**Calculated volume per atom, band gap and Debye temperature for crystals that contain silicon**

The table below lists the volume per atom, band gap and Debye temperature of 9 crystals that contain silicon, all calculated with PBEsol in VASP 6.6.1.

| crystal | volume per atom (Å³) | band gap (eV) | elastic Debye temperature (K) |
|---|---|---|---|
| BaSi2 (P4_332) | 24.6 | 0.00 | 323.2 |
| TiPdSi2 (Pmmm) | 13.8 | 0.00 | 276.2 |
| ScPdSi (P-62m) | 16.0 | 0.00 | 450.3 |
| Si2GeSnO8 (P2) | 9.1 | 2.84 | 761.4 |
| Ru2SiGe (P2_1) | 13.5 | 0.15 | 455.4 |
| Mg2SiSnAs4 (I-4) | 25.4 | 1.02 | 276.6 |
| ZnSiBiSb (I2_12_12_1) | 28.6 | 0.00 | 219.5 |
| CdSiO3 (R-3c) | 9.2 | 2.57 | 673.9 |
| Si3C (P3m1) | 14.4 | 0.00 | 605.9 |

Looking down the columns, crystals with a larger volume per atom usually show a lower Debye temperature. Compare BaSi2 with TiPdSi2. Although BaSi2 has the larger volume per atom, 24.6 Å³ against 13.8 Å³, its Debye temperature of 323.2 K is higher than that of TiPdSi2, 276.2 K. Of all the entries, ZnSiBiSb has the lowest Debye temperature (219.5 K), while Si2GeSnO8 has the highest (761.4 K). Expect the PBEsol band gaps to be somewhat smaller than measured ones.